**Mean nearest-neighbour distance and minimum direct gap of crystals of space group I4_1/a**

Entries: 10 crystals of space group I4_1/a. For each, mean nearest-neighbour distance and minimum direct gap as calculated with r2SCAN (unnamed code).

```
crystal,mean nearest-neighbour distance (Å),minimum direct gap (eV)
AgTcO4,1.854,1.909
BiVO4,1.841,2.492
Li4HN,1.940,2.852
LaNbO4,1.974,4.759
YNbO4,1.951,4.524
CaSeO4,1.781,4.511
SrWS4,2.346,1.505
ZrHfO4,2.061,4.914
NaIO4,1.901,2.686
WPbO4,1.925,3.784
```

No clear relation between minimum direct gap and mean nearest-neighbour distance in this table. The largest minimum direct gap belongs to ZrHfO4 (4.914 eV) and the smallest to SrWS4 (1.505 eV).